## The densities of states near the Fermi level of crystals of space group Fm-3m

The table lists the densities of states near the Fermi level of 10 crystals of space group Fm-3m, calculated with TPSS in VASP. All crystal structures had first been relaxed with r2SCAN, and the calculations start from these. Note on the mass column: these values follow from the formulas and are not calculated results.

```
crystal	mean atomic mass (u)	DOS within 0.2 eV of the Fermi level (states/eV per atom)
K2PbClF6	43.5	0.847
Rb2PbClF6	52.8	0.872
Ba2CoWO6	61.3	0.489
Cs2PbClF6	62.2	0.933
Ba2MgWS6	67.5	0.227
CoWPb2O6	75.3	0.458
Au3Si	154.7	0.182
Au3Ge	165.9	0.194
CdAu3	175.8	0.278
Au3Sn	177.4	0.201
```

On the whole, the density of states near the Fermi level and the mean atomic mass move in opposite directions: where the density of states near the Fermi level is higher, the mean atomic mass is mostly lower. An exception can be seen in Cs2PbClF6 and K2PbClF6. With a density of states near the Fermi level of 0.933 states/eV per atom against 0.847 states/eV per atom, Cs2PbClF6 has the higher density of states near the Fermi level, and still its mean atomic mass is higher: 62.2 u against 43.5 u for K2PbClF6.